I calculated the Poisson's ratio, mean nearest-neighbour distance and transverse speed of sound of 8 crystals that contain iridium with MACE-MPA-0, using MACE 0.3.16, and the table lists the results.

| crystal | structure | Poisson's ratio | mean nearest-neighbour distance (Å) | transverse speed of sound (km/s) |
|---|---|---|---|---|
| CuIr | WC type | 0.33 | 2.650 | 2.40 |
| Cu2Ir | I4/mmm | 0.36 | 2.598 | 1.96 |
| PtIrMo6 | Pm-3 | 0.39 | 2.549 | 2.38 |
| AlRhIr | P3m1 | 0.31 | 2.545 | 2.77 |
| Ir3RuSi3Ge | R3 | 0.35 | 2.507 | 2.81 |
| Ti2NiIrSi2 | Pmn2_1 | 0.30 | 2.456 | 3.20 |
| LiAgIr2O6 | R3 | 0.35 | 2.005 | 2.45 |
| Ir2RuWO8 | Cmmm | 0.36 | 1.998 | 2.78 |

I see a general tendency for the transverse speed of sound to be lower in crystals whose mean nearest-neighbour distance is larger. Ir3RuSi3Ge has a larger mean nearest-neighbour distance than LiAgIr2O6 (2.507 Å against 2.005 Å), yet its transverse speed of sound is higher: 2.81 km/s against 2.45 km/s. Of the crystals listed, CuIr has the largest mean nearest-neighbour distance, 2.650 Å, and Ir2RuWO8 the smallest, 1.998 Å.